### Band gaps for a set of crystals of three elements

The following table gives calculated values for 10 crystals of three elements: the band gaps, obtained with HSE06@PBE in GPAW. These calculations use structures that had already been relaxed with PBEsol. The mean atomic mass in the table is fixed by the formula of each crystal, so no calculation is needed for it.

| crystal | structure | mean atomic mass (u) | band gap (eV) |
|---|---|---|---|
| AlInSe3 | R3c | 75.7 | 0.99 |
| LiPbBr3 | cubic perovskite | 90.8 | 1.71 |
| BaAg2S2 | P-3m1 | 83.4 | 1.98 |
| Cs2HfI6 | Fm-3m | 134.0 | 3.16 |
| Ga3AlN4 | Pm | 36.5 | 3.72 |
| AlBiO3 | R3m | 56.8 | 4.02 |
| CaBeO4 | P2_1/c | 18.8 | 4.44 |
| CaBrCl | Cmmm | 51.8 | 6.39 |
| MgSO4 | Cmcm | 20.1 | 7.65 |
| LiPF6 | R-3 | 19.0 | 10.44 |

Of the crystals in the table, LiPF6 has the largest band gap (10.44 eV) and AlInSe3 has the smallest band gap (0.99 eV). There is a general trend in the table. When the band gap is larger, the mean atomic mass is in most cases lower. An exception can be seen in Cs2HfI6 and AlInSe3. With a band gap of 3.16 eV against 0.99 eV, Cs2HfI6 has the larger band gap, and still its mean atomic mass is higher: 134.0 u against 75.7 u for AlInSe3. Likewise, the tendency does not hold for MgSO4 and CaBeO4. MgSO4 has the larger band gap of the two (7.65 eV, while CaBeO4 has 4.44 eV), and yet its mean atomic mass (20.1 u) is higher than that of CaBeO4 (18.8 u).